Below are 11 films that contain titanium with their work function and density of states near the Fermi level. All values were calculated in CP2K 2026.2 at the optB88-vdW level. Geometries: taken from a prior relaxation with PBE.

| crystal | crystal structure | film | work function (eV) | DOS within 0.2 eV of the Fermi level (states/eV per atom) |
|---|---|---|---|---|
| Ti5Nb(010) | Cm | 4.3 Å | 3.6 | 1.82 |
| TiW(010) | Cmmm | 9.1 Å | 4.8 | 1.49 |
| ZrTiSi2(010) | Pmc2_1 | 5.2 Å | 4.2 | 1.22 |
| TiS(11-20) | WC type | 9.8 Å | 4.0 | 0.72 |
| Ti2Si3Ge(100) | C2 | 4.2 Å | 4.5 | 0.64 |
| TiPtSi2(100) | Pmn2_1 | 4.0 Å | 4.9 | 0.64 |
| HfTiSi2(010) | P2_1/m | 7.4 Å | 3.9 | 0.59 |
| Ti3CN2(10-10) | P-3m1 | 5.2 Å | 4.1 | 0.52 |
| TiWO4(001) | P2_1/c | 7.5 Å | 4.6 | 0.42 |
| Ti2NbCN2(10-10) | P-3m1 | 7.9 Å | 4.2 | 0.40 |
| TiTaC2(110) | P4/mmm | 8.8 Å | 4.2 | 0.26 |

Plotted against the density of states near the Fermi level, the work function would show no clear pattern for these entries. TiPtSi2(100) has the largest work function, at 4.9 eV. Ti5Nb(010) has the smallest, at 3.6 eV.